Crystals that contain gallium: volume per atom and formation energy

The table below lists the calculated volume per atom and formation energy of 8 crystals that contain gallium, obtained with PET-OMAD-S in UPET 0.3.1.

\begin{tabular}{lrrr}
\hline
crystal & structure & volume per atom (Å³) & formation energy (eV/atom) \\
\hline
YGa5N6 & P-3m1 & 10.2 & -0.38 \\
GaAuS2 & I-42d & 20.8 & -0.37 \\
Ga3AlAs4 & Pm & 22.8 & -0.33 \\
GaRu3Ge2 & P6\_3/mmc & 16.3 & -0.01 \\
Ga4As3P & Pm & 22.0 & -0.33 \\
Al6GaInAs8 & Imm2 & 23.5 & -0.38 \\
Ga4P3N & Amm2 & 17.7 & -0.30 \\
GaInAsP & I2\_12\_12\_1 & 24.0 & -0.26 \\
\hline
\end{tabular}

No clear connection between volume per atom and formation energy can be read from these values.